### Calculated Debye temperature, Young's modulus and elastic constant C11: crystals that contain tantalum

Below are Debye temperature, Young's modulus and elastic constant C11 for 18 crystals that contain tantalum. The values were computed with EAM, using LAMMPS. The mean atomic mass is not a calculated result. It follows from the formula.

\begin{tabular}{lrrrrr}
\hline
crystal & structure & elastic Debye temperature (K) & Young's modulus (GPa) & mean atomic mass (u) & C11 (GPa) \\
\hline
TaAl6Cu & P4/mmm & 290.1 & 68.5 & 50.80 & 105 \\
Ta2Co9W & R3m & 289.9 & 133.6 & 89.68 & 285 \\
TiTaCo & P3m1 & 232.2 & 84.9 & 95.92 & 220 \\
TaCu2 & P6/mmm & 286.9 & 140.0 & 102.68 & 205 \\
TiTaMo2 & P4mm & 371.2 & 223.6 & 105.18 & 293 \\
TaMo2 & P4/mmm & 368.7 & 262.0 & 124.28 & 357 \\
TiTa4Mo5 & P4/mmm & 343.4 & 227.8 & 125.14 & 303 \\
Ta2CoMo & Heusler & 257.1 & 137.2 & 129.20 & 203 \\
TaWMo2 & Heusler & 369.0 & 293.0 & 139.17 & 397 \\
Ta2Ni & I4/mcm & 246.4 & 137.5 & 140.20 & 231 \\
Ta5Mo3 & R32 & 309.4 & 218.5 & 149.07 & 320 \\
Ti2TaW5 & I4/mmm & 355.1 & 287.8 & 149.49 & 340 \\
Ta2Mo & CdI2 type & 313.0 & 229.3 & 152.62 & 341 \\
Ta8Co & I4/mmm & 243.6 & 154.0 & 167.39 & 207 \\
TaW & CsCl type & 311.1 & 271.1 & 182.39 & 352 \\
Ta4W5 & P-3m1 & 320.4 & 287.3 & 182.56 & 406 \\
TaW6 & R-3 & 361.1 & 367.9 & 183.43 & 484 \\
TaPt4 & I4/m & 155.5 & 77.3 & 192.25 & 263 \\
\hline
\end{tabular}

- TiTaMo2 has the highest Debye temperature in the table (371.2 K), TaPt4 the lowest (155.5 K).
- Crystals with a higher Debye temperature mostly have a higher Young's modulus as well.
- Compare TaAl6Cu and Ta8Co: Debye temperature 290.1 K against 243.6 K, Young's modulus 68.5 GPa against 154.0 GPa. Here the higher Debye temperature comes with a Young's modulus that is lower.